Here are calculated formation energies for 12 crystals of space group P3m1 that contain sulfur. The calculations were done with PBE+D3(BJ) in SIESTA. The mean atomic mass is not a calculated result. It follows from the formula.

```json
[
  {"crystal": "CdHgS2", "mean atomic mass (u)": 94, "formation energy (eV/atom)": -0.5046},
  {"crystal": "Ga8Te4SeS3", "mean atomic mass (u)": 78, "formation energy (eV/atom)": -0.4578},
  {"crystal": "Al4Te2SeS", "mean atomic mass (u)": 59, "formation energy (eV/atom)": -0.5272},
  {"crystal": "In4TeSe2S", "mean atomic mass (u)": 97, "formation energy (eV/atom)": -0.4681},
  {"crystal": "Ga4Te2SeS", "mean atomic mass (u)": 81, "formation energy (eV/atom)": -0.4635},
  {"crystal": "AlAgS2", "mean atomic mass (u)": 50, "formation energy (eV/atom)": -0.8365},
  {"crystal": "Cd4SeS3", "mean atomic mass (u)": 78, "formation energy (eV/atom)": -0.6908},
  {"crystal": "Ga4TeSeS2", "mean atomic mass (u)": 69, "formation energy (eV/atom)": -0.5602},
  {"crystal": "Al4TeSeS2", "mean atomic mass (u)": 47, "formation energy (eV/atom)": -0.6764},
  {"crystal": "Ga4TeSe2S", "mean atomic mass (u)": 75, "formation energy (eV/atom)": -0.5283},
  {"crystal": "MgZn3Te2S2", "mean atomic mass (u)": 67, "formation energy (eV/atom)": -0.6746},
  {"crystal": "MgHg3Te2S2", "mean atomic mass (u)": 118, "formation energy (eV/atom)": -0.4835}
]
```

I see a general tendency for a higher mean atomic mass to go with a higher formation energy. One exception is Cd4SeS3: its mean atomic mass is higher than that of Al4Te2SeS (78 u against 59 u), yet its formation energy is lower (-0.6908 eV/atom against -0.5272 eV/atom). I also found MgHg3Te2S2 and Ga8Te4SeS3 going against it. With 118 u against 78 u, MgHg3Te2S2 has a higher mean atomic mass than Ga8Te4SeS3, while its formation energy of -0.4835 eV/atom is lower than that of Ga8Te4SeS3, which is -0.4578 eV/atom. Of all entries, Ga8Te4SeS3 has the highest formation energy, at -0.4578 eV/atom, and AlAgS2 has the lowest, at -0.8365 eV/atom.